### Point defects in crystals that contain titanium: calculated change in volume per atom and distance to the site's neighbours

We calculated the change in volume per atom and distance to the site's neighbours of 9 point defects in crystals that contain titanium with r2SCAN, using VASP, and collect the results in the table below.

```
crystal,crystal structure,defect,change in volume (%),mean distance to neighbours (Å)
Ti3Au,Pm-3n,16.7% Hf,3.804,3.0007
TiSi2,Fddd,25% Mg,3.646,2.7872
ZrTi2PdSi4,Pm,25% Ge,2.902,2.6913
TiGeO4,I4_1/a,"Nb-doped, cell of 24 atoms",1.462,2.1064
Ti5Se4,I4/m,"I-doped, cell of 27 atoms",1.278,2.7921
TiTa2NbC4,Cmmm,12.5% B,1.098,2.2380
PbTiO3,P4mm,25% In,0.891,2.5891
Ba3Ti2O7,Fmm2,"N-doped, cell of 24 atoms",0.637,2.0849
Ti3NiS6,R-3,8.33% Pt,0.627,2.4387
```

The largest distance to the site's neighbours in the table belongs to Ti3Au with 16.7% Hf (3.0007 Å) and the smallest distance to the site's neighbours to N-doped Ba3Ti2O7 (2.0849 Å). In general, the change in volume per atom increases with the distance to the site's neighbours, so that a larger distance to the site's neighbours mostly goes along with a larger change in volume per atom.

This trend is not without exceptions. PbTiO3 with 25% In has a larger distance to the site's neighbours than Nb-doped TiGeO4 (2.5891 Å against 2.1064 Å), yet its change in volume per atom is smaller (0.891 % against 1.462 %). A mean distance to the site's neighbours of 2.2601 Å is found for the 3 crystals that contain oxygen, and one of 2.6580 Å for all others.